# Lattice parameter a and density for crystals of space group P3m1 that contain phosphorus

The table holds calculated lattice parameter a and density. It covers 17 crystals of space group P3m1 that contain phosphorus. The method is PET-MAD-S 1.6+D3(BJ), and the program is UPET 0.3.1. The mean atomic mass is not a result of the calculations. It follows from the formula.

```
crystal     a (Å)  mean atomic mass (u)  density (g/cm³)
InBPN       3.346                  42.7             5.17
AlBP2       3.485                  24.9             2.64
AlGa7P8     3.824                  47.7             3.96
AlGa2P3     3.830                  43.2             3.58
Al5GaP6     3.846                  32.5             2.67
ScAl2Ga3P6  3.869                  41.2             3.25
Ga2AsP      3.896                  61.3             4.81
Ga5InAsP5   3.911                  57.8             4.52
AlGaInP3    3.943                  50.7             3.87
Ga6As5P     3.947                  68.7             5.18
Al6As5P     3.965                  47.3             3.54
AlGaIn2P4   3.985                  56.3             4.12
AlInP2      3.993                  50.9             3.72
AlGa2In3P6  3.998                  58.1             4.25
AlIn2P3     4.052                  58.3             4.10
In2AsP      4.220                  83.9             5.23
In6As5P     4.258                  91.2             5.50
```

The density ranges from 2.64 g/cm³ for AlBP2 to 5.50 g/cm³ for In6As5P. A higher mean atomic mass tends to go with a higher density. AlInP2 and InBPN run against this tendency. The mean atomic mass of AlInP2 is higher, at 50.9 u against 42.7 u. Yet its density is lower, at 3.72 g/cm³ against 5.17 g/cm³. AlInP2 is less dense than InBPN despite heavier atoms. The reason is volume. Each atom of AlInP2 occupies 22.714 Å³, and each atom of InBPN occupies 13.700 Å³. In Al6As5P 3.54 g/cm³, Ga6As5P 5.18 g/cm³, In6As5P 5.50 g/cm³, one element goes down its group of the periodic table. The density increases steadily along the series. The mean density is 3.61 g/cm³ for the 11 crystals that contain aluminium. For the remaining crystals it is 5.07 g/cm³. InBPN and AlGa2P3 share almost the same mean atomic mass: 42.7 u against 43.2 u. Their density differs clearly: 5.17 g/cm³ against 3.58 g/cm³.